The effective hole mass and mean nearest-neighbour distance of crystals of space group R3 from calculation

We calculated the effective hole mass and mean nearest-neighbour distance of 13 crystals of space group R3 with PBEsol, using Quantum ESPRESSO, and collected the results in the table below. The column for mean atomic mass followed from the composition alone and did not depend on the calculations.

| crystal | mean atomic mass (u) | hole mass (mₑ) | mean nearest-neighbour distance (Å) |
|---|---|---|---|
| NaLiTiMoO6 | 27.0 | 2.550 | 1.89 |
| NaNb2HO6 | 30.6 | 2.605 | 1.77 |
| AlGa3O6 | 33.2 | 1.445 | 1.91 |
| Li4TaNb3O12 | 34.0 | 2.182 | 1.92 |
| Y2ScAlO6 | 34.6 | 1.727 | 2.02 |
| BaSr2Al3Si3H3 | 40.1 | 0.797 | 2.12 |
| KLiTaNbO6 | 41.6 | 1.551 | 1.99 |
| TiCd2SnO6 | 48.7 | 1.243 | 2.02 |
| ScGa2BiO6 | 48.9 | 1.958 | 2.00 |
| Al2Ga3Bi3O12 | 54.1 | 2.950 | 1.96 |
| BaSrScBiO6 | 57.5 | 3.261 | 2.19 |
| ScAlGa2Se6 | 68.5 | 0.992 | 2.53 |
| Au6AsPS6 | 105.7 | 0.899 | 2.28 |

In general, a larger mean nearest-neighbour distance went together with a higher mean atomic mass, although not in every case. Against this tendency, the mean nearest-neighbour distance of BaSr2Al3Si3H3 (2.12 Å) exceeded that of Al2Ga3Bi3O12 (1.96 Å), while the mean atomic mass of BaSr2Al3Si3H3, at 40.1 u, was lower than that of Al2Ga3Bi3O12, at 54.1 u. The calculations placed ScAlGa2Se6 at the top of the range in mean nearest-neighbour distance, with 2.53 Å, and NaNb2HO6 at the bottom, with 1.77 Å.